## Crystals of space group R-3m: Fermi velocity and density of states near the Fermi level

Let's look at 16 crystals of space group R-3m. We use GPAW with PBEsol to calculate their Fermi velocity and density of states near the Fermi level, and the table sums them up.

| crystal | mean Fermi velocity (×10⁵ m/s) | DOS within 0.2 eV of the Fermi level (states/eV per atom) |
|---|---|---|
| HgGeTe2 | 8.63 | 0.377 |
| InSb | 12.19 | 0.554 |
| MgSiSb2 | 7.41 | 0.514 |
| CuAg | 12.16 | 0.286 |
| AgPt | 8.42 | 0.394 |
| IrRu | 7.08 | 0.887 |
| NbWC2 | 7.05 | 0.412 |
| VWC2 | 5.69 | 0.518 |
| Si3C | 6.85 | 0.413 |
| Al2PN | 8.22 | 0.207 |
| HfWC2 | 6.17 | 0.277 |
| CuBi | 12.02 | 0.455 |
| MgSiAs2 | 6.48 | 0.410 |
| TiRu | 5.24 | 0.797 |
| TiWC2 | 5.99 | 0.313 |
| AgAsSe2 | 5.28 | 0.167 |

If we plot Fermi velocity against density of states near the Fermi level for these crystals, we get no clear pattern. Among these crystals, 5 contain carbon. Their Fermi velocity averages 6.35 ×10⁵ m/s, compared with 8.47 ×10⁵ m/s for the others. Of all these crystals, TiRu shows the lowest Fermi velocity at 5.24 ×10⁵ m/s, while InSb reaches 12.19 ×10⁵ m/s, the highest Fermi velocity here.